**Table of work function and density of states near the Fermi level for films with (001) faces**

Here are 15 films with (001) faces with their work function and density of states near the Fermi level. The values were calculated with PBE, using SIESTA 5.4.2. For the crystal structures, a relaxation with another method, PBEsol, was done first.

```
crystal         crystal structure    film  work function (eV)  DOS within 0.2 eV of the Fermi level (states/eV per atom)
Ta3Si2Ge4(001)               C222  13.3 Å               4.150                                                       0.65
Mn2CoO3(001)                 Immm   8.9 Å               3.369                                                       0.76
ZrRuP(001)                   Pnma  10.9 Å               2.954                                                       0.76
WSiGe(001)                   C2/m  12.1 Å               4.707                                                       0.42
TaW6(001)                    C2/m   7.0 Å               3.495                                                       0.76
LiGe(001)                I4_1/amd  17.1 Å               3.106                                                       0.20
WMo2(001)                    Fmmm  20.0 Å               4.148                                                       0.71
MgAl(001)                    P2/m  22.7 Å               3.347                                                       0.40
AlAs(001)               rock salt   7.9 Å               4.720                                                       0.54
PtSi(001)                    Pnma   8.9 Å               4.704                                                       0.44
Pd3B(001)                    Pnma   4.8 Å               4.786                                                       0.35
ZrNi(001)                    Cmcm  10.1 Å               3.470                                                       0.82
ScSe(001)               rock salt   8.1 Å               2.660                                                       0.53
NbC(001)                rock salt   8.9 Å               3.370                                                       0.38
Ni3Ag2Sn2(001)               C2/m   5.0 Å               4.120                                                       0.87
```

There is no clear pattern linking the work function to the density of states near the Fermi level in these data. If you separate out the 3 crystals that contain silicon, their mean work function is 4.520 eV, compared with 3.629 eV for the rest. The work function is largest for Pd3B(001) (4.786 eV) and smallest for ScSe(001) (2.660 eV).